Formation energy and band gap on the k-point mesh in a set of crystals that contain vanadium

For 9 crystals that contain vanadium, the formation energy and band gap on the k-point mesh were obtained from PBE+U calculations carried out with VASP, and the results are collected in the following table. Zero stands for any gap under 0.1 eV.

```json
[
  {"crystal": "V3Tl2NiO8", "structure": "R-3m", "formation energy (eV/atom)": -1.84, "gap on the k-point mesh (eV)": 0.00},
  {"crystal": "SrYV3O7", "structure": "Cmm2", "formation energy (eV/atom)": -2.80, "gap on the k-point mesh (eV)": 1.21},
  {"crystal": "BaNb2V2O11", "structure": "R-3m", "formation energy (eV/atom)": -2.88, "gap on the k-point mesh (eV)": 2.11},
  {"crystal": "V2RhO5", "structure": "Cmcm", "formation energy (eV/atom)": -2.02, "gap on the k-point mesh (eV)": 0.00},
  {"crystal": "RbK2VO3", "structure": "P2_13", "formation energy (eV/atom)": -1.87, "gap on the k-point mesh (eV)": 1.67},
  {"crystal": "GdVO4", "structure": "I4_1/amd", "formation energy (eV/atom)": -3.17, "gap on the k-point mesh (eV)": 2.97},
  {"crystal": "VMoO5", "structure": "P4/n", "formation energy (eV/atom)": -2.20, "gap on the k-point mesh (eV)": 2.27},
  {"crystal": "V2Ag3AuO6", "structure": "Pc", "formation energy (eV/atom)": -1.31, "gap on the k-point mesh (eV)": 1.14},
  {"crystal": "V3AgO8", "structure": "P2_1/m", "formation energy (eV/atom)": -2.08, "gap on the k-point mesh (eV)": 1.16}
]
```

Of all the entries, V2Ag3AuO6 shows the highest formation energy (-1.31 eV/atom) and GdVO4 the lowest (-3.17 eV/atom). As a rule, those crystals whose band gap on the k-point mesh is larger have a formation energy that is lower. An exception is RbK2VO3 compared with V3AgO8. Its band gap on the k-point mesh is larger: 1.67 eV versus 1.16 eV. Its formation energy is higher: -1.87 eV/atom versus -2.08 eV/atom.